### Mean nearest-neighbour distance and surface energy for a set of films with (10-10) faces that contain copper

The mean nearest-neighbour distance and surface energy shown below were computed for 9 films with (10-10) faces that contain copper using MACE-MPA-0 in MACE 0.3.16.

\begin{tabular}{lrrrr}
\hline
crystal & crystal structure & film & mean nearest-neighbour distance (Å) & surface energy (J/m²) \\
\hline
BaCu(10-10) & P6\_3/mmc & 11.6 Å & 2.880 & 0.46 \\
CuAu5Sn6(10-10) & P-3m1 & 3.8 Å & 2.756 & 0.42 \\
Cu(10-10) & P6\_3/mmc & 6.7 Å & 2.529 & 1.29 \\
ZnCu(10-10) & R-3m & 3.8 Å & 2.517 & 1.00 \\
Al6Co2CuIr3(10-10) & P-3m1 & 10.9 Å & 2.496 & 2.07 \\
CoCu(10-10) & P-3m1 & 8.6 Å & 2.454 & 1.78 \\
Co2Cu(10-10) & P-3m1 & 6.4 Å & 2.399 & 2.20 \\
CuCl(10-10) & wurtzite & 16.6 Å & 2.303 & -0.10 \\
CuO(10-10) & wurtzite & 5.3 Å & 1.851 & 0.41 \\
\hline
\end{tabular}

The largest mean nearest-neighbour distance in the table belongs to BaCu(10-10) (2.880 Å), and the smallest to CuO(10-10) (1.851 Å). Knowing the mean nearest-neighbour distance of a crystal in this set says little about its surface energy.